## The density of states near the Fermi level and maximum atomic spin moment of point defects in crystals that contain cobalt

The following table holds results for 9 point defects in crystals that contain cobalt, namely their density of states near the Fermi level and maximum atomic spin moment. These were computed with LDA in VASP. The crystal structures used here were relaxed beforehand with r2SCAN.

```
crystal   crystal structure                              defect  DOS within 0.4 eV of the Fermi level (states/eV per atom)  max. spin moment of an atom (μB)
ZrCo2Si2             I4/mmm           V-doped, cell of 25 atoms                                                       0.67                             0.160
CaCo2P2              I4/mmm  P-on-Co antisite, cell of 25 atoms                                                       0.65                             0.547
TaAlCo2             Heusler           W-doped, cell of 32 atoms                                                       0.80                             0.798
NbAlCo2             Heusler    H interstitial, cell of 33 atoms                                                       0.78                             0.859
TaCo4Ir               F-43m        Ir vacancy, cell of 23 atoms                                                       1.54                             1.089
Co                      fcc          Cd-doped, cell of 27 atoms                                                       1.21                             1.646
CoPt                 P4/mmm          Ru-doped, cell of 32 atoms                                                       1.33                             1.868
CrCo2Si             Heusler          Nb-doped, cell of 32 atoms                                                       0.89                             2.074
FeCo2Si             Heusler          Ir-doped, cell of 32 atoms                                                       1.23                             2.591
```

The density of states near the Fermi level mostly follows the maximum atomic spin moment, so that a larger maximum atomic spin moment tends to come with a higher density of states near the Fermi level. This does not hold for Nb-doped CrCo2Si and the Ir vacancy in TaCo4Ir. Although Nb-doped CrCo2Si has the larger maximum atomic spin moment of the two (2.074 μB against 1.089 μB), its density of states near the Fermi level is lower, at 0.89 states/eV per atom against 1.54 states/eV per atom. Looking at the maximum atomic spin moment column, Ir-doped FeCo2Si comes out on top with 2.591 μB and V-doped ZrCo2Si2 at the bottom with 0.160 μB.